What follows is a table of 18 crystals of space group P3m1 together with their mean nearest-neighbour distance and density, each value calculated with MACE-MPA-0+D3(BJ) in MACE.

```
crystal        mean nearest-neighbour distance (Å)  density (g/cm³)
Mg2TeSe                                     2.6215            3.594
Al5GaN6                                     1.8975            3.768
Mg2ZnTe2S                                   2.5877            3.893
AlGaAsP                                     2.3958            3.908
ScGaIn2P4                                   2.4791            3.982
GaInP2                                      2.4130            4.432
GaInSeS                                     2.5146            4.736
MgZn3O4                                     1.9835            4.889
Zn2SbI                                      2.6368            4.955
AlIn7Te2Se3S3                               2.6268            5.018
In4Se3S                                     2.6294            5.128
AlIn3Sb4                                    2.7575            5.368
GaInSb2                                     2.6995            5.611
Sn2Se3S                                     2.6747            5.615
Cd4Hg2SeS5                                  2.5564            5.766
HfSiC2                                      1.9804            7.360
Zr2TiPb3O9                                  2.0884            7.785
W2TeSeS2                                    2.4904            8.737
```

No clear connection between the density and the mean nearest-neighbour distance can be seen in these results. With density values of 4.889 g/cm³ and 4.955 g/cm³, MgZn3O4 and Zn2SbI are close in this respect, but their mean nearest-neighbour distance values of 1.9835 Å and 2.6368 Å set them clearly apart.